The following table holds the transverse speed of sound, longitudinal speed of sound, density and Poisson's ratio of 6 crystals of two elements. The values come from calculations in GPAW with PBEsol.

```
crystal             transverse speed of sound (km/s)  longitudinal speed of sound (km/s)  density (g/cm³)  Poisson's ratio
Li2S (Pnma)                                     3.72                                6.55              1.8           0.2631
Co3Ir (Cu3Au type)                              3.35                                5.50             13.5           0.2064
RuSe2 (Pnnm)                                    3.33                                5.79              8.0           0.2529
TaAs (NiAs type)                                2.98                                5.18             12.5           0.2521
TaAs2 (I4/mmm)                                  2.86                                5.02             11.2           0.2605
KCl (rock salt)                                 2.23                                4.01              2.0           0.2760
```

Of all entries, Co3Ir has the highest density (13.5 g/cm³) and Li2S the lowest density (1.8 g/cm³). Crystals with a higher Poisson's ratio tend to have a lower density. TaAs2 and RuSe2 depart from this tendency. The Poisson's ratio of TaAs2 is higher (0.2605 against 0.2529), but its density is higher (11.2 g/cm³ against 8.0 g/cm³).